# Density of states near the Fermi level and work function of films that contain aluminium

Below are 12 films that contain aluminium. Their density of states near the Fermi level and work function were calculated with PBE. The program was GPAW. These calculations start from structures relaxed with PBEsol.

```
crystal         crystal structure                     film  DOS within 0.2 eV of the Fermi level (states/eV per atom)  work function (eV)
Al12Mo(001)                  Im-3                   11.3 Å                                                      0.447                4.06
ZnAlPd(110)          half-Heusler                   10.4 Å                                                      0.424                4.29
ScTaAlGa(110)                Pmm2                    9.4 Å                                                      0.770                4.30
AlCu(110)                  P4/mmm                    5.9 Å                                                      0.352                4.32
AlIn2Sb2N(100)              I-4m2                    6.2 Å                                                      0.194                4.41
Al2Cu(110)                      –  12 Å, Al at the surface                                                      0.338                4.41
Al2Ni2Pt(0001)                  –  10 Å, Pt at the surface                                                      0.523                4.50
AlCo(001)                   P2_13                    6.8 Å                                                      1.350                4.54
AlFeCo2(110)              Heusler                    8.0 Å                                                      0.679                4.54
AlPd(110)               CsCl type                    8.6 Å                                                      0.399                4.70
Al3Pt2(10-10)                   –  11 Å, Al at the surface                                                      0.291                4.70
AlNi2Ge(110)                    –   8 Å, Ge at the surface                                                      0.556                4.72
```

For these crystals, knowing the density of states near the Fermi level does not help to guess the work function. The work function ranges from 4.06 eV for Al12Mo(001) to 4.72 eV for AlNi2Ge(110).